# Refractive index at 193 nm, reflectance at 589 nm and extinction coefficient at 193 nm for a set of crystals of three elements

This table gathers calculated values of refractive index at 193 nm, reflectance at 589 nm and extinction coefficient at 193 nm for 7 crystals of three elements. The calculations used r2SCAN (shifted to the G0W0@r2SCAN gap) and were run in VASP.

```
crystal         structure  refractive index at 193 nm  reflectance at 589 nm (%)  extinction coefficient at 193 nm
TaTlF8               Amm2                        1.85                       5.36                               0.2
NbTlF8               Amm2                        1.92                       5.71                               0.2
Mn3TeO6               R-3                        2.22                      10.94                               0.3
VTlF8                Amm2                        2.42                       6.75                               0.8
SnPbO3   cubic perovskite                        2.07                      15.51                               1.3
CaWSe4             I4_1/a                        1.75                      32.30                               1.8
BeGeP2              I-42d                        2.22                      28.34                               3.2
```

For the 3 crystals that contain fluorine, the extinction coefficient at 193 nm averages 0.4. The other crystals average 1.7. As a general tendency, the extinction coefficient at 193 nm is higher in crystals whose reflectance at 589 nm is higher. An exception appears for Mn3TeO6 and VTlF8, where Mn3TeO6 has the higher reflectance at 589 nm (10.94 % against 6.75 %) but a lower extinction coefficient at 193 nm (0.3 against 0.8).